Listed here are 6 crystals that contain sulfur with their density of states near the Fermi level and maximum atomic spin moment. These are calculated values, obtained with SCAN in VASP, not measurements. Before these calculations, the structures had been relaxed with another method, rev-vdW-DF2. The mean atomic mass is not a result of the calculations. It follows directly from the chemical formula.

```
crystal,structure,DOS within 0.2 eV of the Fermi level (states/eV per atom),max. spin moment of an atom (μB),mean atomic mass (u)
Re2SeS3,P3m1,0.771,0.000,91.3
VWSeS3,P3m1,0.182,0.977,68.3
VMoSe2S2,P-6m2,0.286,1.033,61.5
CrSeS,P3m1,0.461,2.735,54.3
FeCuSO,P4/nmm,0.524,3.836,41.9
CrS2,CdI2 type,0.487,2.639,38.7
```

- Broadly, the maximum atomic spin moment moves against the mean atomic mass: a higher mean atomic mass mostly goes with a smaller maximum atomic spin moment.
- One exception is CrSeS. Its mean atomic mass is higher than that of CrS2 (54.3 u against 38.7 u), yet its maximum atomic spin moment is larger (2.735 μB against 2.639 μB).
- Among these crystals the maximum atomic spin moment is largest for FeCuSO and smallest for Re2SeS3, with values of 3.836 μB and 0.000 μB.